In this table you will find 16 crystals of space group P-6m2. I computed their volume per atom and density with SevenNet-0, running SevenNet 0.13.0. The mean atomic mass in the table is not a result of the calculations. It follows directly from the formula. I should add that calculations of this kind cannot show whether every crystal here can be made. Some exist only on paper.

```
crystal     mean atomic mass (u)  volume per atom (Å³)  density (g/cm³)
LiInPCl                     47.0                27.682              2.8
Y2BeP2S                     46.8                25.042              3.1
SiGe                        50.4                21.966              3.8
Al5CuRu                     42.8                15.084              4.7
NiCu2Se3                    70.4                19.966              5.9
MnGa2PbO6                   49.8                12.634              6.5
Cr2SbTe                     88.3                21.611              6.8
GaAg2BC2                    53.4                11.931              7.4
ZrNbN2                      53.0                11.457              7.7
Co4SiGe                     56.1                11.141              8.4
Co3Ru                       69.5                11.912              9.7
Co3Rh                       69.9                11.748              9.9
ZrWC2                       74.8                11.895             10.4
PdIrRu2Si2                  92.8                13.725             11.2
WN2                         70.6                 9.715             12.1
W4MoN5                      90.1                10.395             14.4
```

Where the density is higher, the volume per atom is mostly smaller. Not every pair fits. For PdIrRu2Si2 and ZrNbN2 the density is 11.2 g/cm³ and 7.7 g/cm³, the volume per atom 13.725 Å³ and 11.457 Å³, so PdIrRu2Si2 has the larger volume per atom in spite of its higher density. The larger volume per atom of PdIrRu2Si2 would suggest a lower density, but its atoms are heavier on average (92.8 u against 53.0 u for ZrNbN2). That is what makes PdIrRu2Si2 the denser of the two. Likewise, ZrWC2 has a higher density than Co4SiGe, at 10.4 g/cm³ compared with 8.4 g/cm³, while its volume per atom, 11.895 Å³, is larger than that of Co4SiGe, which is 11.141 Å³. Why is ZrWC2 the denser one despite its larger volume per atom? Its mean atomic mass of 74.8 u exceeds the 56.1 u of Co4SiGe, and that outweighs the extra volume. Splitting the table into the 3 crystals that contain nitrogen and the rest, I find mean values of volume per atom of 10.522 Å³ and 16.641 Å³.